The table below lists the Young's modulus and elastic constant C44 of 11 crystals that contain nitrogen. All values were calculated with PET-OMAD-S in UPET.

| crystal | Young's modulus (GPa) | C44 (GPa) |
|---|---|---|
| Al3P3N8 (R-3m) | 559.6 | 212.33 |
| ZrVN2 (R-3m) | 338.2 | 181.80 |
| ZrNb2MoN4 (P-3m1) | 414.9 | 180.37 |
| TaVN2 (P-6) | 413.5 | 176.75 |
| HfV3N4 (Pm-3m) | 420.6 | 126.60 |
| HfN (rock salt) | 398.4 | 121.09 |
| CuAsN2 (I-42d) | 168.3 | 80.83 |
| CaMg2SbN (P4/mmm) | 137.3 | 54.14 |
| In5As3N2 (R3m) | 67.0 | 20.69 |
| HgGeAsN (P3m1) | 77.2 | 19.23 |
| YAl2GaN4 (I4/mmm) | 155.3 | 15.66 |

Of all the crystals in the table, Al3P3N8 has the highest Young's modulus, 559.6 GPa, and In5As3N2 has the lowest, 67.0 GPa. Crystals with a higher elastic constant C44 mostly have a higher Young's modulus as well. ZrVN2 and HfV3N4 go against this. With 181.80 GPa, ZrVN2 has the higher elastic constant C44 (for HfV3N4 it is 126.60 GPa), but the Young's modulus of ZrVN2, 338.2 GPa, is lower than that of HfV3N4, 420.6 GPa. On average, the Young's modulus is 104.2 GPa for the 3 crystals that contain arsenic and 354.7 GPa for the remaining ones.